Crystals that contain copper: density, mean nearest-neighbour distance and formation energy

We calculated the density, mean nearest-neighbour distance and formation energy of 12 crystals that contain copper with PBE+D3(BJ), using GPAW, and collected the results in the table below. No calculation was needed for the mean atomic mass. It is fixed by each formula.

```
crystal	structure	density (g/cm³)	mean atomic mass (u)	mean nearest-neighbour distance (Å)	formation energy (eV/atom)
YCuCl4	P2/m	3.424	49.04	2.58	-1.7003
CuS2	P6_3/mmc	4.057	42.56	2.26	0.0524
LiCuBr2	P-4m2	4.334	57.57	2.49	-0.9968
CuSbCl2F2	Pmn2_1	4.413	49.03	2.16	-1.2305
Al8CuAg3	C222	5.062	50.25	2.60	0.0169
ScCuI2F2	P4mm	5.183	66.72	2.34	-2.0387
CuAgF4	P2_1/c	5.202	41.23	1.92	-1.2376
Sr2CuBr2O2	I4/mmm	5.245	61.51	2.48	-2.0736
GaCuI4	P2/m	5.839	106.81	2.81	-0.5594
ScCuBi2Se5	P3m1	6.847	102.37	2.69	-0.6450
GaCuSb2Te5	P3m1	6.998	112.75	2.89	-0.1107
CuTe	Pmmn	7.476	95.57	2.59	-0.0180
```

On the whole, the mean nearest-neighbour distance and the mean atomic mass rise together, though not in every case. YCuCl4 and ScCuI2F2 go against this. YCuCl4 has the larger mean nearest-neighbour distance (2.58 Å against 2.34 Å), yet its mean atomic mass is lower (49.04 u against 66.72 u).

A calculation like this says nothing about whether each crystal can be made. A few of them are known only on paper.